Crystals of space group Pmmm: densities of states near the Fermi level

Below are densities of states near the Fermi level for 12 crystals of space group Pmmm. The values were computed with LDA, using SIESTA 5.4.2. All crystal structures come from a prior relaxation with r2SCAN. Mean atomic mass: from the formula, not from the calculations.

| crystal | DOS within 0.2 eV of the Fermi level (states/eV per atom) | mean atomic mass (u) |
|---|---|---|
| NiAuPd4Sn2 | 0.49 | 115 |
| NiCuPd4Sn2 | 0.42 | 98 |
| CoNiPd4Sn2 | 0.86 | 98 |
| Ta3NbSi4 | 0.42 | 94 |
| ZrHf3PC3 | 0.23 | 87 |
| MgHg3O4 | 0.19 | 86 |
| Zr3NbSi4 | 0.45 | 60 |
| Ti3VSi2Ge2 | 0.68 | 49 |
| Ti2AlCu | 0.89 | 47 |
| NbV3Si4 | 0.70 | 45 |
| Ti3NbSi4 | 0.62 | 44 |
| ZrTi3N4 | 0.39 | 36 |

Mean atomic mass and density of states near the Fermi level show no clear relation in this table. Ti2AlCu has the highest density of states near the Fermi level in the table (0.89 states/eV per atom), MgHg3O4 the lowest (0.19 states/eV per atom). Crystals that contain zirconium (3 of them) average 0.36 states/eV per atom in density of states near the Fermi level. The remaining crystals average 0.59 states/eV per atom.